## Calculated electron affinity, band gap and mean nearest-neighbour distance for a set of films that contain zinc

The table lists electron affinity, band gap and mean nearest-neighbour distance for 8 films that contain zinc, calculated at the PBEsol level with VASP 6.6.1.

\begin{tabular}{lrrrrr}
\hline
crystal & crystal structure & film & electron affinity (eV) & band gap (eV) & mean nearest-neighbour distance (Å) \\
\hline
Zn5Si5Te2C5S3(11-20) & – & 8 Å, Te at the surface & 3.912 & 0.62 & 1.9982 \\
ZnO(10-10) & wurtzite & 5.6 Å & 4.611 & 1.28 & 1.8769 \\
Zn2Hg2SeS3(11-20) & – & 8 Å, Se at the surface & 4.339 & 1.38 & 2.3505 \\
ZnCd2Hg2S5(100) & Imm2 & 4.1 Å & 4.020 & 1.64 & 2.3928 \\
MgZn2O3(100) & C2 & 9.7 Å & 3.901 & 1.69 & 1.9265 \\
ZnHgSeS(11-20) & P3m1 & 4.1 Å & 3.851 & 2.09 & 2.3289 \\
ZnSe(10-10) & wurtzite & 3.4 Å & 3.439 & 2.28 & 2.3686 \\
Zn3SeS2(11-20) & R3m & 3.9 Å & 3.188 & 2.94 & 2.2632 \\
\hline
\end{tabular}

ZnO(10-10) has the largest electron affinity (4.611 eV), Zn3SeS2(11-20) the smallest (3.188 eV). A larger band gap tends to go with a smaller electron affinity. The trend does not hold for Zn2Hg2SeS3(11-20) and Zn5Si5Te2C5S3(11-20): with a larger band gap (1.38 eV against 0.62 eV), Zn2Hg2SeS3(11-20) has a larger electron affinity (4.339 eV against 3.912 eV). The mean electron affinity is 3.704 eV for the 4 crystals that contain selenium and 4.111 eV for all others.